## Formation energy and mean nearest-neighbour distance across a set of crystals that contain oxygen

Below, formation energy and mean nearest-neighbour distance for 14 crystals that contain oxygen. All of it was calculated in SevenNet at the SevenNet-0 level.

| crystal | formation energy (eV/atom) | mean nearest-neighbour distance (Å) |
|---|---|---|
| ZrHfS3O (Amm2) | -1.901 | 2.32 |
| Mg3ZnCdO5 (P2/m) | -2.072 | 2.15 |
| BaSrHfNbO6 (F-43m) | -3.066 | 2.24 |
| LaTaO4 (Cmc2_1) | -3.290 | 2.04 |
| LaY3O6 (P3m1) | -3.488 | 2.33 |
| MgCdO2 (P4/mmm) | -1.759 | 2.29 |
| Zr2HfTiO8 (C222) | -3.328 | 2.03 |
| AlBiO3 (R3m) | -2.112 | 1.96 |
| KScTi2O6 (Pmm2) | -3.000 | 1.96 |
| HfO2 (Pca2_1) | -3.569 | 2.08 |
| BaSrZn2O4 (Amm2) | -2.067 | 2.18 |
| SrHfTiPbO6 (I-4) | -2.880 | 2.13 |
| Mg2TiSnO6 (R3) | -2.536 | 1.99 |
| ZrHf2O6 (Immm) | -3.443 | 2.20 |

There is no clear pattern between formation energy and mean nearest-neighbour distance across these crystals. MgCdO2 has the highest formation energy in the table, -1.759 eV/atom, while HfO2 has the lowest, -3.569 eV/atom. Split the table: the 3 crystals that contain magnesium average -2.122 eV/atom in formation energy, the remaining ones -2.922 eV/atom.